Electron affinity, mean nearest-neighbour distance and surface energy for a set of films with (11-20) faces

The table below lists the electron affinity, mean nearest-neighbour distance and surface energy of 8 films with (11-20) faces, all calculated with PBE+D4 in CP2K.

<table>
<tr><th>crystal</th><th>crystal structure</th><th>film</th><th>electron affinity (eV)</th><th>mean nearest-neighbour distance (Å)</th><th>surface energy (J/m²)</th></tr>
<tr><td>BP(11-20)</td><td>wurtzite</td><td>14.4 Å</td><td>4.5</td><td>1.92</td><td>2.12</td></tr>
<tr><td>GaInSbN(11-20)</td><td>P3m1</td><td>3.9 Å</td><td>3.6</td><td>2.11</td><td>0.41</td></tr>
<tr><td>CaCdF4(11-20)</td><td>R-3m</td><td>5.7 Å</td><td>3.1</td><td>2.32</td><td>0.72</td></tr>
<tr><td>Li4SeS(11-20)</td><td>R-3m</td><td>6.2 Å</td><td>2.4</td><td>2.43</td><td>0.63</td></tr>
<tr><td>AlGaInAs3(11-20)</td><td>P3m1</td><td>8.2 Å</td><td>3.9</td><td>2.49</td><td>0.75</td></tr>
<tr><td>Cd2HgSeS2(11-20)</td><td>P3m1</td><td>4.2 Å</td><td>3.9</td><td>2.51</td><td>0.38</td></tr>
<tr><td>CdSe(11-20)</td><td>wurtzite</td><td>10.8 Å</td><td>4.4</td><td>2.63</td><td>0.41</td></tr>
<tr><td>ZnCdTe2(11-20)</td><td>P3m1</td><td>4.5 Å</td><td>3.0</td><td>2.65</td><td>0.31</td></tr>
</table>

There is a tendency here: the higher the surface energy, the smaller the mean nearest-neighbour distance. It does not hold for every pair. Compare AlGaInAs3(11-20) with GaInSbN(11-20). Although AlGaInAs3(11-20) has the higher surface energy of the two (0.75 J/m² and 0.41 J/m²), its mean nearest-neighbour distance of 2.49 Å is larger than the 2.11 Å of GaInSbN(11-20). Of the crystals in the table, ZnCdTe2(11-20) has the largest mean nearest-neighbour distance, at 2.65 Å, and BP(11-20) has the smallest, at 1.92 Å.